Calculated density, mean nearest-neighbour distance, bulk modulus and longitudinal speed of sound of crystals of space group Cm that contain selenium

The table below lists the density, mean nearest-neighbour distance, bulk modulus and longitudinal speed of sound of 18 crystals of space group Cm that contain selenium, which we calculate with MACE-MPA-0 in MACE 0.3.16.

| crystal | density (g/cm³) | mean nearest-neighbour distance (Å) | bulk modulus (GPa) | longitudinal speed of sound (km/s) |
|---|---|---|---|---|
| Ge2Sn2Te3Se | 5.9 | 2.8843 | 26.3 | 2.7 |
| Hg2SeS | 7.3 | 2.6323 | 43.0 | 2.9 |
| LaScTa2Se8 | 5.8 | 2.5498 | 34.7 | 3.1 |
| InCoAgSe3 | 5.6 | 2.4577 | 41.6 | 3.2 |
| Pt4Se3S5 | 7.4 | 2.4264 | 55.8 | 3.4 |
| GaCd2CuSe4 | 5.3 | 2.5082 | 43.8 | 3.5 |
| MgInAgSe3 | 4.7 | 2.6008 | 41.6 | 3.5 |
| Sn4TeSe2S5 | 4.8 | 2.6563 | 33.9 | 3.6 |
| Mg2ZnCd3Te2Se4 | 4.7 | 2.6280 | 41.5 | 3.7 |
| Mg3Cd3Se4S2 | 4.0 | 2.5537 | 45.1 | 4.1 |
| Zn4Cd2Se3S3 | 4.8 | 2.4366 | 54.0 | 4.2 |
| MgZn3Se4 | 4.5 | 2.5007 | 52.7 | 4.2 |
| ZnNiSeS | 4.9 | 2.3129 | 61.4 | 4.3 |
| MgZnSe2 | 4.0 | 2.5223 | 49.3 | 4.3 |
| CdCu2SiSeS3 | 4.5 | 2.2762 | 65.0 | 4.7 |
| Zr2Ti2SeS7 | 3.6 | 2.4651 | 44.2 | 4.7 |
| Zr5Se3S | 6.1 | 2.7383 | 82.0 | 4.7 |
| Zn5SeS4 | 4.2 | 2.3700 | 67.8 | 5.0 |

Of all crystals in the table, Zn5SeS4 has the highest longitudinal speed of sound (5.0 km/s) and Ge2Sn2Te3Se the lowest (2.7 km/s). Crystals with a higher longitudinal speed of sound mostly have a higher bulk modulus as well. One departure is seen for Sn4TeSe2S5, whose longitudinal speed of sound of 3.6 km/s is higher than the 2.9 km/s of Hg2SeS, while its bulk modulus of 33.9 GPa is lower than the 43.0 GPa of Hg2SeS. For the 3 crystals that contain tellurium, the mean longitudinal speed of sound is 3.3 km/s. For all others it is 4.0 km/s.